Results for crystals of space group Pmn2_1: Debye temperature and longitudinal speed of sound

In the table, calculated values of the Debye temperature and longitudinal speed of sound are given for 12 crystals of space group Pmn2_1. The calculations were performed with UPET at the PET-MAD-S 1.6 level.

| crystal | elastic Debye temperature (K) | longitudinal speed of sound (km/s) |
|---|---|---|
| IrTeSe | 254.69 | 4.1 |
| NbMoS4 | 469.88 | 6.1 |
| ZrHfSi2 | 432.07 | 5.7 |
| Mg2GaAgSe2S2 | 252.86 | 4.5 |
| Ag2PdSn | 211.44 | 3.7 |
| Ga2InSbAsP | 281.29 | 4.4 |
| Pd2SiSn | 299.20 | 4.5 |
| Al2SeS | 295.40 | 4.8 |
| OsTeSe | 350.17 | 4.9 |
| BaSrF4 | 280.48 | 4.2 |
| Ag2SiSn | 161.09 | 3.4 |
| MoTeSe | 353.23 | 4.9 |

Among the crystals listed, the longitudinal speed of sound is highest for NbMoS4, at 6.1 km/s, and lowest for Ag2SiSn, at 3.4 km/s. The longitudinal speed of sound and the Debye temperature are found to rise together in most cases. Not every pair fits. For Mg2GaAgSe2S2 the longitudinal speed of sound is 4.5 km/s and the Debye temperature is 252.86 K. For BaSrF4 they are 4.2 km/s and 280.48 K. The Debye temperature of Mg2GaAgSe2S2 is lower, although its longitudinal speed of sound is higher.